# Maximum zone-centre phonon frequency without LO shift and elastic constant C11 in a set of crystals of space group R-3m

The table lists 9 crystals of space group R-3m. For each, it gives the maximum zone-centre phonon frequency without LO shift and elastic constant C11. All values were calculated with MACE-MPA-0 in MACE 0.3.16.

```json
[
  {"crystal": "LuSiO", "max. phonon at Γ, no LO shift (cm⁻¹)": 458, "C11 (GPa)": 253.3},
  {"crystal": "Cd2AsI", "max. phonon at Γ, no LO shift (cm⁻¹)": 113, "C11 (GPa)": 59.7},
  {"crystal": "Al2NiAg", "max. phonon at Γ, no LO shift (cm⁻¹)": 270, "C11 (GPa)": 144.1},
  {"crystal": "TiNbO4", "max. phonon at Γ, no LO shift (cm⁻¹)": 489, "C11 (GPa)": 316.5},
  {"crystal": "TaCrC2", "max. phonon at Γ, no LO shift (cm⁻¹)": 600, "C11 (GPa)": 465.6},
  {"crystal": "Cu3Au3Sn2", "max. phonon at Γ, no LO shift (cm⁻¹)": 140, "C11 (GPa)": 130.4},
  {"crystal": "RbBiSe2", "max. phonon at Γ, no LO shift (cm⁻¹)": 170, "C11 (GPa)": 55.4},
  {"crystal": "TiPbN2", "max. phonon at Γ, no LO shift (cm⁻¹)": 474, "C11 (GPa)": 279.6},
  {"crystal": "ZrGeO4", "max. phonon at Γ, no LO shift (cm⁻¹)": 557, "C11 (GPa)": 301.7}
]
```

Among these crystals, TaCrC2 has the highest maximum zone-centre phonon frequency without LO shift. Cd2AsI has the lowest one. The maximum zone-centre phonon frequency without LO shift and the elastic constant C11 tend to rise together. A higher maximum zone-centre phonon frequency without LO shift usually comes with a higher elastic constant C11. Some crystals may not follow. Not every pair fits. RbBiSe2 has the higher maximum zone-centre phonon frequency without LO shift, 170 cm⁻¹ compared with 113 cm⁻¹ for Cd2AsI. Its elastic constant C11, 55.4 GPa, is lower than the 59.7 GPa of Cd2AsI. 3 of the crystals contain oxygen. Their mean maximum zone-centre phonon frequency without LO shift is 501 cm⁻¹. For the others it is 294 cm⁻¹.